**Density, elastic constant C44 and transverse speed of sound of crystals that contain carbon**

This section looks at 16 crystals that contain carbon. For each of them, the density, elastic constant C44 and transverse speed of sound were calculated with SevenNet-0, using SevenNet 0.13.0.

| crystal | structure | density (g/cm³) | C44 (GPa) | transverse speed of sound (km/s) |
|---|---|---|---|---|
| Hf2TiCN2 | P-3m1 | 10.9 | 160.01 | 3.435 |
| TiCrC2 | R-3m | 5.6 | 144.35 | 4.299 |
| W2MoC3 | P-6m2 | 13.1 | 139.84 | 3.237 |
| Ti2VCN2 | P-3m1 | 5.4 | 106.47 | 4.334 |
| Ti3Ta3Si2C4 | P3m1 | 8.7 | 105.54 | 3.120 |
| Si5SnC6 | P3m1 | 4.0 | 93.94 | 5.076 |
| TaWCN | P3m1 | 14.8 | 67.36 | 2.471 |
| TiCrC | P3m1 | 5.4 | 65.93 | 3.895 |
| Si7C | P-4m2 | 2.5 | 56.07 | 4.065 |
| HfMoCN | I-4m2 | 11.0 | 52.47 | 2.855 |
| AlMo4P2C | P-3m1 | 7.1 | 49.50 | 2.620 |
| HfTiCO | R3m | 9.4 | 48.95 | 2.432 |
| Ti4W2CN | P-3m1 | 9.1 | 47.32 | 2.656 |
| ZrTaC | R3m | 10.2 | 32.30 | 2.264 |
| LaLuCO | R3m | 8.6 | 28.12 | 2.050 |
| TiV2CN2 | P-6m2 | 5.5 | 4.11 | 2.792 |

As a rough trend, the elastic constant C44 is higher for crystals whose transverse speed of sound is higher. An exception is Si5SnC6: its transverse speed of sound is higher than that of Hf2TiCN2 (5.076 km/s against 3.435 km/s), yet its elastic constant C44 is lower (93.94 GPa against 160.01 GPa). The 3 crystals that contain silicon have a mean transverse speed of sound of 4.087 km/s, while the others have a mean transverse speed of sound of 3.026 km/s. The highest transverse speed of sound is found for Si5SnC6 and the lowest for LaLuCO, with values of 5.076 km/s and 2.050 km/s.